The table lists 15 crystals that contain silicon together with their bulk modulus and shear modulus, as calculated with r2SCAN in VASP 6.6.1.

\begin{tabular}{lrr}
\hline
crystal & bulk modulus (GPa) & shear modulus (GPa) \\
\hline
Mg2SiPbP4 (I-4) & 66 & 31.0 \\
NbSiBi (P4/nmm) & 119 & 85.1 \\
PtSi2 (Pnnm) & 162 & 77.7 \\
Si7Ge (P-43m) & 95 & 66.6 \\
CdCo2Si (P4/mmm) & 176 & 89.3 \\
SrSi2 (P4\_132) & 63 & 35.1 \\
SiGe (Pm) & 86 & 62.6 \\
PdSi (Pmmn) & 165 & 59.3 \\
SiGe2Sn (P-4m2) & 68 & 47.0 \\
ZrMoSi (Pnma) & 188 & 107.3 \\
PtSi (wurtzite) & 116 & 11.1 \\
Si2Ge (P3m1) & 89 & 66.0 \\
Ni3PtSi8 (Pm-3m) & 161 & 47.2 \\
HfSi2 (Cmcm) & 137 & 98.8 \\
SnSiO4 (P-42\_1m) & 246 & 142.3 \\
\hline
\end{tabular}

- As a rough rule here, the higher the shear modulus, the higher the bulk modulus.
- A case that breaks the pattern is NbSiBi next to PdSi. Its shear modulus is higher, 85.1 GPa compared with 59.3 GPa, and still its bulk modulus is lower, 119 GPa compared with 165 GPa.
- A further exception is Si7Ge compared with Ni3PtSi8. Although the shear modulus of Si7Ge is higher (66.6 GPa versus 47.2 GPa), its bulk modulus is lower (95 GPa versus 161 GPa).
- At the top end of the bulk modulus column is SnSiO4 (246 GPa), and at the bottom end is SrSi2 (63 GPa).
- Splitting the table, we find a mean bulk modulus of 84 GPa for the 4 crystals that contain germanium and 145 GPa for the others.
- The shear modulus barely separates SiGe2Sn from Ni3PtSi8, at 47.0 GPa and 47.2 GPa, while the bulk modulus does, at 68 GPa and 161 GPa.